Each of the 17 crystals that contain vanadium in the table was calculated with PBE using Quantum ESPRESSO, and the columns give their density and volume per atom.

```
crystal            density (g/cm³)  volume per atom (Å³)
Cs3ScV2O8 (P-3m1)            4.304                 18.56
VAl (P4/mmm)                 4.533                 14.27
ScVC2 (R-3m)                 4.752                 10.48
Cs2VBiO4 (C2)                4.810                 25.45
BaSrVSnO6 (P3m1)             5.211                 15.63
ZrV2H4 (I4_1/a)              5.587                  8.37
HfTi2VSi4 (Pmmm)             6.062                 14.98
VO (rock salt)               6.088                  9.13
V6GaSi (Pm-3)                6.274                 13.35
ZrV (CsCl type)              6.316                 18.69
V6SiGe (Pm-3)                6.376                 13.23
TiVCu2 (Pmm2)                6.956                 13.48
Nb2VCN2 (I4/mmm)             7.312                 10.48
HfTi3VN5 (R3m)               7.466                  9.85
V3Al3Bi2Sb (C2)              7.839                 18.20
VNi3 (I4/mmm)                8.406                 11.21
V3Ir (Pm-3n)                10.481                 13.67
```

No clear trend links the density to the volume per atom among the entries listed. For any crystal, the density is the ratio of the mean atomic mass to the volume per atom. In units of u and Å³, this ratio must be multiplied by 1.6605 to express the density in g/cm³. Among the entries, 4 crystals contain oxygen. Their density averages 5.103 g/cm³, while the others average 6.797 g/cm³.